Calculated density of states near the Fermi level, band gap and volume per atom across crystals that contain scandium

Using r2SCAN in the unnamed plane-wave code, we calculated the density of states near the Fermi level, band gap and volume per atom of 16 crystals that contain scandium, and the results are listed below. The mean atomic mass is not a calculated result. It follows directly from the formula.

```
crystal               DOS within 0.2 eV of the Fermi level (states/eV per atom)  mean atomic mass (u)  band gap (eV)  volume per atom (Å³)
ScCuGe (P-62m)                                                             0.15                    60           0.00                 16.10
ScNbSi2 (Pmc2_1)                                                           0.24                    49           0.00                 16.29
Sc2AlSi2 (P4/mbm)                                                          0.30                    35           0.00                 17.33
ScTiN2 (R-3m)                                                              0.32                    30           0.00                 10.30
Sc2Ga4FeGe2 (I4/mmm)                                                       0.36                    63           0.00                 17.03
ScGa3 (Cu3Au type)                                                         0.40                    64           0.00                 16.92
Sc2AsSe (R-3m)                                                             0.41                    61           0.00                 20.51
Sc2BiP (P6_3/mmc)                                                          0.43                    82           0.00                 22.63
Sc2GaCo (P4/mmm)                                                           0.46                    55           0.00                 17.26
ScS (rock salt)                                                            0.51                    39           0.00                 17.66
Sc2Pd3Ru3C2 (P-4m2)                                                        0.52                    74           0.00                 13.83
Sc2TeSe (R-3m)                                                             0.56                    74           0.00                 22.85
Sc2C (R-3m)                                                                0.61                    34           0.00                 17.72
ScHfAl (P4/nmm)                                                            0.85                    83           0.00                 22.02
Sc6Al2O (Fm-3m)                                                            1.01                    38           0.00                 19.11
LaScPb (I4/mmm)                                                            1.42                   130           0.00                 30.36
```

A higher density of states near the Fermi level mostly comes with a larger volume per atom in this table, though not in every case. Exceptions exist. Take Sc2Pd3Ru3C2: its density of states near the Fermi level, 0.52 states/eV per atom, is higher than that of Sc2AlSi2, 0.30 states/eV per atom. Yet its volume per atom, 13.83 Å³, is smaller than that of Sc2AlSi2, 17.33 Å³. The table spans volume per atom values from 10.30 Å³ for ScTiN2 up to 30.36 Å³ for LaScPb.